The table summarizes the effective hole mass, effective electron mass and minimum direct gap computed for 10 crystals that contain hafnium, using the PBEsol method as implemented in VASP. Mean atomic masses were obtained from the formulae rather than from the calculations.

| crystal | hole mass (mₑ) | mean atomic mass (u) | electron mass (mₑ) | minimum direct gap (eV) |
|---|---|---|---|---|
| MgHfCdGeO6 (R3) | 2.052 | 48.4 | 0.33 | 3.0 |
| ZrHfGe2O6 (P4mm) | 0.712 | 51.1 | 0.55 | 1.9 |
| Sr2HfSnO6 (Fm-3m) | 1.157 | 56.8 | 0.34 | 4.0 |
| HfSn2O6 (P-3m1) | 1.349 | 56.9 | 0.26 | 2.3 |
| HfSnO4 (I4_1md) | 1.729 | 60.2 | 0.32 | 2.2 |
| BaSrHf2O6 (Cmmm) | 1.191 | 67.8 | 0.47 | 3.7 |
| HfGeN2 (R3m) | 0.579 | 69.8 | 0.54 | 1.4 |
| Hf3SnS8 (I-42m) | 0.548 | 75.9 | 0.54 | 1.2 |
| HfSn2Pb3O9 (P4/mmm) | 1.654 | 78.8 | 0.34 | 2.5 |
| Hf2NiPtGe2 (P-4m2) | 0.467 | 126.0 | 0.57 | 0.6 |

A larger minimum direct gap is generally accompanied by a larger effective hole mass, although the trend is not strict. One counterexample is found in Sr2HfSnO6, whose minimum direct gap is larger than that of HfSnO4 (4.0 eV against 2.2 eV) while its effective hole mass is smaller (1.157 mₑ against 1.729 mₑ).

A further exception was found for BaSrHf2O6 and HfSn2Pb3O9. The larger minimum direct gap was obtained for BaSrHf2O6 (3.7 eV against 2.5 eV), yet its effective hole mass (1.191 mₑ) is smaller than that of HfSn2Pb3O9 (1.654 mₑ). A mean minimum direct gap of 2.8 eV is found for the 7 crystals that contain oxygen, and of 1.1 eV for the others.